Films that contain phosphorus: density of states near the Fermi level and work function from calculation

This table gathers density of states near the Fermi level and work function for 9 films that contain phosphorus. All of them came from PBEsol calculations run in Quantum ESPRESSO 7.5. The atomic positions and cells came from an earlier relaxation with PBE.

| crystal | crystal structure | film | DOS within 0.2 eV of the Fermi level (states/eV per atom) | work function (eV) |
|---|---|---|---|---|
| Mo3P2N(11-20) | – | 10 Å, N at the surface | 0.746 | 4.079 |
| Mo3P2C(11-20) | – | 10 Å, C at the surface | 0.664 | 4.165 |
| Ru2AsP(010) | Pmc2_1 | 19.4 Å | 0.543 | 4.282 |
| Mn3P2Te(001) | – | 9 Å, Te at the surface | 0.638 | 4.354 |
| MoP(11-20) | WC type | 8.1 Å | 0.933 | 4.620 |
| Mo3SbP2(11-20) | – | 10 Å, Sb at the surface | 0.776 | 4.666 |
| MoAsP(010) | Cmc2_1 | 5.8 Å | 0.823 | 4.854 |
| InP(110) | rock salt | 7.8 Å | 0.359 | 4.902 |
| MnP(001) | – | 9 Å, P at the surface | 0.642 | 5.011 |

There was no obvious pattern connecting the work function to the density of states near the Fermi level in this set. The density of states near the Fermi level ranged from 0.359 states/eV per atom for InP(110) to 0.933 states/eV per atom for MoP(11-20). For the 5 crystals that contain molybdenum, the average density of states near the Fermi level was 0.788 states/eV per atom. The remaining crystals averaged 0.545 states/eV per atom.